Calculated density, lattice parameter c and mean nearest-neighbour distance of crystals of space group Ccce

For 9 crystals of space group Ccce I calculated the density, lattice parameter c and mean nearest-neighbour distance with r2SCAN, using the unnamed plane-wave code, and the following table sets out the results.

| crystal | density (g/cm³) | c (Å) | mean nearest-neighbour distance (Å) |
|---|---|---|---|
| AuPb4 | 11.7 | 6.8360 | 2.9664 |
| AuBi4 | 11.4 | 6.8159 | 2.9364 |
| AuSn4 | 8.7 | 6.5334 | 2.8911 |
| In4Au | 8.8 | 6.3917 | 2.8517 |
| PtSn4 | 9.3 | 6.4580 | 2.8009 |
| AuGe4 | 8.5 | 5.8967 | 2.6217 |
| Ga4Au | 8.6 | 5.6846 | 2.6077 |
| AuSi4 | 6.3 | 5.6392 | 2.4522 |
| Sr3Ir2O7 | 7.9 | 5.5038 | 2.1178 |

Of the crystals in the table, AuPb4 has the largest mean nearest-neighbour distance (2.9664 Å) and Sr3Ir2O7 the smallest (2.1178 Å). Broadly, I see mean nearest-neighbour distance and lattice parameter c rising and falling together here, in the sense that a larger mean nearest-neighbour distance tends to come with a larger lattice parameter c.

Not every pair fits. For In4Au and PtSn4 the mean nearest-neighbour distance is 2.8517 Å and 2.8009 Å, the lattice parameter c 6.3917 Å and 6.4580 Å, so In4Au has the smaller lattice parameter c in spite of its larger mean nearest-neighbour distance. Consider AuSi4 2.4522 Å, AuGe4 2.6217 Å, AuSn4 2.8911 Å, AuPb4 2.9664 Å. Each step replaces an element by the next one down the same group, and each step raises the mean nearest-neighbour distance.